The 8 single layers that contain iodine in the following table were each treated with LDA in GPAW, and the table shows the calculated ionisation energy, electron affinity and band gap. Structural relaxation was done beforehand, with r2SCAN+D3(BJ).

| crystal | ionisation energy (eV) | electron affinity (eV) | band gap (eV) |
|---|---|---|---|
| MgI2 | 6.7 | 2.90 | 3.83 |
| Mg4I5Br3 | 6.7 | 2.92 | 3.82 |
| YSbI6 | 6.3 | 3.60 | 2.69 |
| SbI3 | 6.1 | 3.95 | 2.15 |
| SbAsI6 | 6.0 | 3.99 | 2.01 |
| PbI2 | 6.6 | 4.20 | 2.37 |
| BiI3 | 6.7 | 4.25 | 2.45 |
| ZrIN | 6.1 | 4.84 | 1.26 |

As the band gap becomes larger, the ionisation energy mostly becomes higher too, with some exceptions. YSbI6 and PbI2 go against this tendency. The band gap is larger for YSbI6 (2.69 eV) than for PbI2 (2.37 eV), whereas the ionisation energy of YSbI6, 6.3 eV, is lower than that of PbI2, 6.6 eV. Of the crystals in the table, MgI2 has the largest band gap (3.83 eV) and ZrIN the smallest band gap (1.26 eV).